**Summary of calculated lattice parameter a and density of states near the Fermi level in crystals of space group Fm-3m that contain selenium**

We calculated the lattice parameter a and density of states near the Fermi level of 6 crystals of space group Fm-3m that contain selenium with PBE, using VASP 6.6.1, and collect the results here. Unlike the other columns, the mean atomic mass is taken from the formula rather than calculated.

```
crystal,mean atomic mass (u),a (Å),DOS within 0.2 eV of the Fermi level (states/eV per atom)
Ca2SbPSe6,70.7,10.23,0.66
CrMoSe6,77.7,9.75,1.01
TaFePb2Se6,112.5,10.04,0.72
Sr2MgReSe6,86.0,10.13,0.79
Sr2CuWSe6,89.6,10.04,0.63
NaPb2Se6I,103.8,10.60,0.74
```

Across the table, the lattice parameter a does not follow the density of states near the Fermi level in any obvious way. The lattice parameter a is largest for NaPb2Se6I, with 10.60 Å, and smallest for CrMoSe6, with 9.75 Å.